The table below lists the band gap, minimum optical phonon frequency, maximum zone-centre phonon frequency without LO shift and volume per atom of 15 crystals of four elements, all calculated with BEEF-vdW in VASP 6.6.1.

| crystal | structure | band gap (eV) | min. optical phonon at Γ (cm⁻¹) | max. phonon at Γ, no LO shift (cm⁻¹) | volume per atom (Å³) |
|---|---|---|---|---|---|
| AlGaIn2Sb4 | P-4m2 | 0.0 | 41.3 | 298 | 33.90 |
| TiNbAlW | P4mm | 0.0 | 151.6 | 306 | 16.61 |
| Mg2NbAlO6 | Fm-3m | 1.7 | -312.1 | 924 | 11.09 |
| Ca2NbAlO6 | Fm-3m | 3.0 | -186.0 | 859 | 11.65 |
| Ca2ScTaO6 | Fm-3m | 3.2 | -216.0 | 877 | 13.27 |
| MgBeSi2As4 | I-4 | 1.2 | 93.0 | 464 | 21.85 |
| MgBeGe2As4 | I-4 | 0.5 | 82.1 | 462 | 23.19 |
| BaYSe2F | P4/mmm | 1.7 | 45.4 | 391 | 27.97 |
| ZnBeGe2N4 | I-4 | 2.3 | 192.4 | 720 | 10.63 |
| AlGaIn2P4 | P-4m2 | 1.2 | 61.7 | 417 | 23.64 |
| AlGaIn2As4 | P-4m2 | 0.0 | 46.6 | 340 | 26.96 |
| ScTaSn2O6 | Fm-3m | 2.0 | -168.0 | 826 | 13.75 |
| TiTaAlW | P4mm | 0.0 | 128.7 | 307 | 16.63 |
| BaBiAsO6 | P312 | 1.5 | 86.4 | 608 | 16.22 |
| TiAlWMo | P4mm | 0.0 | 173.8 | 320 | 15.91 |

The 5 crystals that contain oxygen have a mean band gap of 2.3 eV, the others one of 0.7 eV. As a broad tendency, the crystals with the larger band gap are also those with the higher maximum zone-centre phonon frequency without LO shift, but the tendency admits exceptions. Exceptions exist, and BaYSe2F and MgBeSi2As4 provide one. Although BaYSe2F has the larger band gap of the two, 1.7 eV against 1.2 eV, its maximum zone-centre phonon frequency without LO shift of 391 cm⁻¹ is lower than that of MgBeSi2As4, 464 cm⁻¹. Where a frequency in the table carries a minus sign, the frequency is in fact imaginary. This indicates that the crystal is not stable in the structure used for the calculation.